Calculated change in volume per atom and substitution energy for point defects in crystals that contain phosphorus

The table below lists change in volume per atom and substitution energy for 18 point defects in crystals that contain phosphorus, all calculated with r2SCAN in VASP.

```
crystal      crystal structure                      defect  change in volume (%)  substitution energy (eV)
Na2PHO4                   P2_1   N-doped, cell of 32 atoms                 1.195                     5.246
B4PN3                       Cm  Si-doped, cell of 32 atoms                 3.710                     5.019
Ca2Cu6P5                I4/mmm  Cd-doped, cell of 26 atoms                 0.208                     3.523
InB2As2P                  P3m1   C-doped, cell of 24 atoms                -0.092                     2.927
BaMg2P2                  P-3m1  Ag-doped, cell of 30 atoms                -0.336                     2.275
InP                zinc blende  Ir-doped, cell of 32 atoms                -1.797                     1.890
Al4InAs2P3                Imm2  Zn-doped, cell of 30 atoms                -0.140                     1.618
GaP                   wurtzite  Zn-doped, cell of 36 atoms                -0.314                     1.014
Ta2NbP3                   Amm2   W-doped, cell of 30 atoms                -0.695                     0.966
CdGeP2                   I-42d  Pb-doped, cell of 32 atoms                 2.386                     0.926
Al3In2As3P2                R3m   S-doped, cell of 30 atoms                -0.008                     0.534
ZnSnP2                   I-42d  Nb-doped, cell of 32 atoms                -0.470                     0.389
GaIn4SbP4                  R3m  Se-doped, cell of 30 atoms                 1.874                     0.286
Ru4AsP                    P4mm  Ge-doped, cell of 24 atoms                -0.109                     0.081
Na4HgP2                   R-3m  As-doped, cell of 28 atoms                 1.003                    -0.180
HfPN3                     Amm2  Si-doped, cell of 30 atoms                 0.986                    -0.251
YAlAsP                    Pmm2   S-doped, cell of 32 atoms                -0.440                    -0.815
AlGa3P2N2                 P3m1   O-doped, cell of 32 atoms                 1.573                    -1.674
```

Of all entries, Si-doped B4PN3 shows the largest change in volume per atom, 3.710 %, and Ir-doped InP the smallest, -1.797 %. Comparing substitution energy with change in volume per atom across the table, I don't see a clear pattern.

The defects are neutral, and their energies are for atoms exchanged with the pure elements.